For 8 crystals of space group Fmmm that contain boron, the lattice parameter b and lattice parameter c were calculated with MACE-MPA-0, using MACE. The results are given in the following table.

\begin{tabular}{lrr}
\hline
crystal & b (Å) & c (Å) \\
\hline
TaReB & 7.797 & 7.9844 \\
NbReB & 7.778 & 8.1259 \\
TiReB & 7.710 & 8.0194 \\
FePtB & 7.231 & 7.6709 \\
FeNiB & 7.060 & 7.0961 \\
FeCoB & 7.036 & 7.1183 \\
CoNiB & 6.989 & 6.9654 \\
MnFeB & 6.987 & 7.1566 \\
\hline
\end{tabular}

As a tendency, the crystals whose lattice parameter c is larger also show a larger lattice parameter b. Compared with FeNiB, MnFeB has a larger lattice parameter c, 7.1566 Å against 7.0961 Å. Its lattice parameter b, however, is smaller: 6.987 Å against 7.060 Å. Of the crystals listed, 3 contain rhenium. Their mean lattice parameter b is 7.762 Å, while that of the others is 7.061 Å.